Calculated densities of states near the Fermi level of crystals that contain gallium

For 9 crystals that contain gallium, the densities of states near the Fermi level were calculated with revPBE. The calculations were performed with Quantum ESPRESSO 7.5, and the results are collected in the table. The structures used here were obtained from a previous relaxation with PBEsol. The column for the mean atomic mass contains no calculated results, since this quantity is determined by the formula. Whether every one of these crystals can be synthesised cannot be determined from such calculations, and some are known only as hypothetical structures.

```
crystal	structure	DOS within 0.2 eV of the Fermi level (states/eV per atom)	mean atomic mass (u)
LaGaInPd	Cmmm	0.67	107.47
LaGaInNi	Cmmm	0.74	95.54
CsGaRe2O6	P4/mmm	0.52	67.10
CsGaRu2O6	P4/mmm	0.29	50.08
CsGaTc2O6	P4/mmm	0.61	49.26
CsGaMo2O6	P4/mmm	0.33	49.05
GaGeN2	P6_3/mmc	0.35	42.59
NaZr2GaO6	P4/mmm	0.48	37.12
GaCN2	P6_3/mmc	0.15	27.44
```

- With 0.74 states/eV per atom, LaGaInNi has the highest density of states near the Fermi level of all crystals in the table, whereas the density of states near the Fermi level of GaCN2 is lowest, at 0.15 states/eV per atom.
- The densities of states near the Fermi level and mean atomic masses in the table are broadly correlated: crystals with a higher density of states near the Fermi level mostly show a higher mean atomic mass.
- One deviation from the trend is found when NaZr2GaO6 is compared with CsGaRu2O6: with a higher density of states near the Fermi level (0.48 states/eV per atom against 0.29 states/eV per atom), NaZr2GaO6 nevertheless has a mean atomic mass that is lower (37.12 u against 50.08 u).